For 9 point defects in crystals that contain copper, we calculated the distance to the site's neighbours and change in volume per atom with PET-MAD-S 1.6, using UPET, and collect the results in the following table.

| crystal | crystal structure | defect | mean distance to neighbours (Å) | change in volume (%) |
|---|---|---|---|---|
| BaCu6As2 | P4/mmm | 12.5% Ge | 2.4306 | 0.1 |
| NaCu4S4 | P-3m1 | 6.25% Cl | 2.5399 | 1.1 |
| CuInS2 | I-42d | 10% Ga | 2.3150 | -1.3 |
| Cu2ZnSnS4 | I-4 | 6.25% Cl | 2.6141 | 1.4 |
| Al2CuRh | Pmm2 | Ag-doped, cell of 24 atoms | 2.6720 | 2.1 |
| Al2Cu | I4/mcm | 12.5% Cd | 2.6782 | 3.7 |
| Cu3AsSe4 | I-42m | Ge-doped, cell of 32 atoms | 2.4053 | -0.4 |
| CuO | P4_2/mmc | 25% N | 1.8898 | -1.2 |
| Al5Cu3 | Pmm2 | 5% Ga | 2.7147 | 0.1 |

- Looking down the table, one sees that the distance to the site's neighbours mostly follows the change in volume per atom: crystals with a larger change in volume per atom usually have a larger distance to the site's neighbours.
- Cu2ZnSnS4 with 6.25% Cl is an exception to this trend: its change in volume per atom is larger than that of Al5Cu3 with 5% Ga (1.4 % against 0.1 %), yet its distance to the site's neighbours is smaller (2.6141 Å against 2.7147 Å).
- Averaged over the 3 crystals that contain aluminium, the change in volume per atom is 2.0 %. For the others, the mean is -0.1 %.
- The largest change in volume per atom in the table belongs to Al2Cu with 12.5% Cd, with 3.7 %, and the smallest change in volume per atom to CuInS2 with 10% Ga, with -1.3 %.